### Calculated minimum direct gap, electron affinity and ionisation energy, films that contain selenium

Calculated values of minimum direct gap, electron affinity and ionisation energy for 11 films that contain selenium are given below. All runs used SCAN in VASP 6.6.1. The crystal structures had been relaxed with PBE before these calculations.

| crystal | crystal structure | film | minimum direct gap (eV) | electron affinity (eV) | ionisation energy (eV) |
|---|---|---|---|---|---|
| GaPSe4(100) | I-4 | 12.0 Å | 1.69 | 4.53 | 6.129 |
| MgCdSe2(11-20) | P3m1 | 8.6 Å | 2.44 | 3.93 | 6.375 |
| Cd6Te5Se(10-10) | P31m | 20.8 Å | 1.24 | 4.33 | 5.564 |
| SnPbSe2(100) | P4/nmm | 8.7 Å | 1.06 | 3.63 | 4.632 |
| BeCd2Se2S(010) | Imm2 | 12.3 Å | 1.72 | 3.97 | 5.682 |
| KAg3Se2(110) | C2/m | 4.2 Å | 2.52 | 2.51 | 4.947 |
| MgZnSeS(11-20) | P3m1 | 6.1 Å | 3.13 | 3.17 | 6.302 |
| PbSe(110) | rock salt | 11.0 Å | 0.34 | 4.40 | 4.663 |
| In2SeS(100) | Pmn2_1 | 6.1 Å | 0.89 | 4.69 | 5.580 |
| MgCdSeS(11-20) | P3m1 | 8.4 Å | 2.53 | 3.82 | 6.344 |
| CdHgTeSe(11-20) | R3m | 6.8 Å | 1.19 | 4.26 | 5.453 |

The ionisation energy was highest for MgCdSe2(11-20) (6.375 eV) and lowest for SnPbSe2(100) (4.632 eV). Crystals with a larger minimum direct gap mostly had a higher ionisation energy as well. Against this tendency, the ionisation energy of KAg3Se2(110) (4.947 eV) was lower than that of GaPSe4(100) (6.129 eV), even though KAg3Se2(110) had the larger minimum direct gap (2.52 eV against 1.69 eV). The ionisation energy of KAg3Se2(110) (4.947 eV) differed clearly from that of MgCdSeS(11-20) (6.344 eV), even though their minimum direct gap was nearly equal (2.52 eV and 2.53 eV). The 3 crystals that contain magnesium had a mean ionisation energy of 6.340 eV. The others had a mean of 5.331 eV.